None of the numbers below were measured. The elastic constant C11 and longitudinal speed of sound of these 17 crystals of space group P-4m2 were calculated with LDA in CP2K.

| crystal | C11 (GPa) | longitudinal speed of sound (km/s) |
|---|---|---|
| In4Sb3P | 88 | 3.838 |
| In2SbAs | 90 | 3.834 |
| CdHgS2 | 94 | 3.698 |
| Ga2SbAs | 120 | 4.509 |
| Al2SbAs | 120 | 5.241 |
| Ge3Sn | 124 | 4.588 |
| AlGa3P4 | 173 | 6.556 |
| Ge3C | 228 | 6.107 |
| ZrTiCo2Bi2 | 228 | 4.681 |
| Al2PN | 241 | 8.747 |
| Ga2PN | 244 | 6.607 |
| ZrTiCo2Sb2 | 272 | 5.786 |
| Al3BP2N2 | 313 | 9.772 |
| ZrTiCo2As2 | 315 | 6.410 |
| ZrTiCo2P2 | 345 | 7.290 |
| TiSiC2 | 381 | 8.801 |
| SiC3 | 696 | 14.069 |

SiC3 has the highest elastic constant C11 in the table, at 696 GPa, and In4Sb3P the lowest, at 88 GPa. Crystals with a higher longitudinal speed of sound tend to have a higher elastic constant C11 as well, though not in every case. Not every crystal fits. Al2PN has a longitudinal speed of sound of 8.747 km/s and ZrTiCo2As2 one of 6.410 km/s, so the longitudinal speed of sound of Al2PN is higher. Yet the elastic constant C11 of Al2PN is lower: 241 GPa against 315 GPa. The 3 crystals that contain carbon have a mean elastic constant C11 of 435 GPa, compared with 198 GPa for the rest.

These calculations say nothing about whether each crystal can be made in practice. Some of them exist only on paper.